A look at transverse speed of sound and mean nearest-neighbour distance in crystals of three elements

Each of the 12 crystals of three elements in this table comes with its transverse speed of sound and mean nearest-neighbour distance, as calculated with MACE-MPA-0 in MACE 0.3.16.

```
crystal,structure,transverse speed of sound (km/s),mean nearest-neighbour distance (Å)
SiAs2O7,P2_1/c,3.96,1.72
ScNbO4,C2/c,3.14,1.95
Ta5W5N12,P321,2.67,2.08
Hf2Ta3C5,Cm,1.96,2.25
LuY3O6,Cm,2.54,2.26
CoRu2Si6,Immm,3.26,2.34
Mn6PdIr,P-6m2,2.76,2.55
GaAlSb2,F-43m,2.33,2.69
Ba3CdO4,Pm-3m,2.41,2.72
TiTaMo2,P4mm,2.49,2.75
Cd4SnS5,R-3m,2.19,2.77
ZnPbTe2,R-3m,1.18,3.01
```

No crystal in the table exceeds the transverse speed of sound of SiAs2O7, at 3.96 km/s, and none falls below that of ZnPbTe2, at 1.18 km/s. The transverse speed of sound generally moves against the mean nearest-neighbour distance. Crystals with a larger mean nearest-neighbour distance mostly show a lower transverse speed of sound, even if not all of them do. TiTaMo2 and Hf2Ta3C5 go against this trend. TiTaMo2 has the larger mean nearest-neighbour distance (2.75 Å against 2.25 Å), yet its transverse speed of sound is higher, at 2.49 km/s against 1.96 km/s. The same thing happens with CoRu2Si6 and Ta5W5N12. With 2.34 Å, CoRu2Si6 has the larger mean nearest-neighbour distance of the two (Ta5W5N12 has 2.08 Å), and still its transverse speed of sound is higher, at 3.26 km/s against 2.67 km/s for Ta5W5N12. Averaged over the 4 crystals that contain oxygen, the transverse speed of sound is 3.01 km/s. Averaged over all the others, it is 2.35 km/s.